For 11 crystals of three elements, transverse speed of sound, band gap and longitudinal speed of sound were calculated with r2SCAN using VASP 6.6.1. The results are given below.

```
crystal          structure  transverse speed of sound (km/s)  band gap (eV)  longitudinal speed of sound (km/s)
Mg3ZnO4              Pm-3m                               5.2           3.04                                 8.7
GeSiO3    cubic perovskite                               5.2           2.83                                 9.0
MgSiP2               I-42d                               4.1           1.62                                 7.6
ScGaO3                 R3c                               4.1           4.58                                 7.8
InAlN2               P-4m2                               3.9           1.56                                 7.2
RuWO4                 Cmmm                               3.4           0.00                                 6.8
Ga2SiS               I-42d                               3.2           1.70                                 5.6
Ca3AsBr3             Pm-3m                               2.7           2.01                                 4.6
ScAuSn        half-Heusler                               2.4           0.23                                 4.4
NbAg3S4              P-43m                               1.7           1.85                                 3.1
CdHg4Te5              Imm2                               1.4           0.00                                 2.8
```

The highest longitudinal speed of sound in the table belongs to GeSiO3 (9.0 km/s), the lowest to CdHg4Te5 (2.8 km/s). Crystals with a higher transverse speed of sound tend to have a higher longitudinal speed of sound as well. Mean longitudinal speed of sound: 8.1 km/s for the 4 crystals that contain oxygen, 5.0 km/s for the remaining ones.